## Calculated mean nearest-neighbour distance and maximum zone-centre phonon frequency without LO shift of crystals of the CsCl type that contain mercury

For 6 crystals of the CsCl type that contain mercury, the mean nearest-neighbour distance and maximum zone-centre phonon frequency without LO shift given below were calculated with PBEsol, using GPAW.

| crystal | mean nearest-neighbour distance (Å) | max. phonon at Γ, no LO shift (cm⁻¹) |
|---|---|---|
| YHg | 3.18 | 102.98 |
| LaHg | 3.33 | 80.62 |
| LiHg | 2.84 | 277.63 |
| LuHg | 3.12 | 87.96 |
| SrHg | 3.41 | 91.35 |
| NiHg | 2.68 | 185.87 |

The mean nearest-neighbour distance ranges from 2.68 Å for NiHg to 3.41 Å for SrHg. Crystals with a larger mean nearest-neighbour distance generally have a lower maximum zone-centre phonon frequency without LO shift. Contrary to this tendency, the maximum zone-centre phonon frequency without LO shift of YHg (102.98 cm⁻¹) is higher than that of LuHg (87.96 cm⁻¹), even though the mean nearest-neighbour distance of YHg (3.18 Å) is larger than that of LuHg (3.12 Å).